This screening covered 6 sheets that contain oxygen. Their work function, density of states near the Fermi level, band gap and mean nearest-neighbour distance were computed with r2SCAN+D3(BJ) in VASP 6.6.1 and are collected in the table.

```
crystal,form,work function (eV),DOS within 0.2 eV of the Fermi level (states/eV per atom),band gap (eV),mean nearest-neighbour distance (Å)
CuO2,single layer,7.8,1.54,0.0,1.911
IrO2,"turned 180°, O over O",6.7,0.81,0.0,2.017
CoO2,"turned 180°, O over O",8.1,0.65,0.0,1.856
TiBrO,single layer,4.8,0.52,0.0,2.211
In2O,"turned 180°, In over In",4.2,0.11,0.0,2.411
TiClO,single layer,5.1,0.51,0.0,2.123
```

In2O has the largest mean nearest-neighbour distance in the set, at 2.411 Å, while the smallest mean nearest-neighbour distance belongs to CoO2, at 1.856 Å. In this table the ranking by mean nearest-neighbour distance is the exact opposite of the ranking by work function, for every crystal.